Computed maximum gap near the Fermi level and substitution energy of selected bismuth-doped crystals

This entry collects calculated values of the maximum gap near the Fermi level and substitution energy for 13 bismuth-doped crystals. All calculations were carried out in SIESTA at the PBE level.

<table>
<tr><th>crystal</th><th>crystal structure</th><th>defect</th><th>max. gap near the Fermi level (eV)</th><th>substitution energy (eV)</th></tr>
<tr><td>CdPtF6</td><td>R-3</td><td>Bi-doped, cell of 32 atoms</td><td>1.80</td><td>−2.5</td></tr>
<tr><td>AlGa2SbAs2</td><td>Cm</td><td>Bi-doped, cell of 36 atoms</td><td>0.28</td><td>0.5</td></tr>
<tr><td>Ge3TeSeS</td><td>Cm</td><td>Bi-doped, −1.5% biaxial strain in the (11-20) plane, cell of 24 atoms</td><td>0.21</td><td>0.7</td></tr>
<tr><td>CdSnO3</td><td>R32</td><td>Bi-doped, cell of 30 atoms</td><td>0.21</td><td>1.9</td></tr>
<tr><td>Mg2TeS</td><td>Cm</td><td>Bi-doped, +2.4% biaxial strain in the (11-20) plane, cell of 32 atoms</td><td>0.31</td><td>2.5</td></tr>
<tr><td>SiSn3O8</td><td>Cmmm</td><td>Bi-doped, cell of 24 atoms</td><td>0.55</td><td>2.7</td></tr>
<tr><td>Si2Ge3SnN8</td><td>Pm</td><td>Bi-doped, cell of 28 atoms</td><td>0.77</td><td>4.2</td></tr>
<tr><td>Mg3Zn2CdO6</td><td>P3m1</td><td>Bi-doped, cell of 36 atoms</td><td>0.45</td><td>5.2</td></tr>
<tr><td>ZrSi5N8</td><td>I-4</td><td>Bi-doped, cell of 28 atoms</td><td>1.62</td><td>5.5</td></tr>
<tr><td>MoS2</td><td>–</td><td>Bi-doped, sheet, cell of 36 atoms</td><td>0.62</td><td>5.8</td></tr>
<tr><td>SrTiO3</td><td>P4/mmm</td><td>Bi-doped, +1% biaxial strain in the (001) plane, cell of 30 atoms</td><td>2.04</td><td>5.9</td></tr>
<tr><td>ZrHfSi2O8</td><td>I-4m2</td><td>Bi-doped, cell of 36 atoms</td><td>2.57</td><td>8.9</td></tr>
<tr><td>HfSiO4</td><td>I4_1/amd</td><td>Bi-doped, cell of 36 atoms</td><td>3.51</td><td>9.4</td></tr>
</table>

At the upper end of the substitution energy values stands Bi-doped HfSiO4, with 9.4 eV. At the lower end stands Bi-doped CdPtF6, with −2.5 eV. For most pairs of crystals in the table, the one with the higher substitution energy also has the larger maximum gap near the Fermi level. One departure from this pattern concerns Bi-doped Mg3Zn2CdO6 and Bi-doped CdPtF6. The substitution energy of Bi-doped Mg3Zn2CdO6 is higher (5.2 eV against −2.5 eV), while its maximum gap near the Fermi level is smaller (0.45 eV against 1.80 eV).

These are neutral defects. Their energies are referenced to atoms exchanged with the pure elements.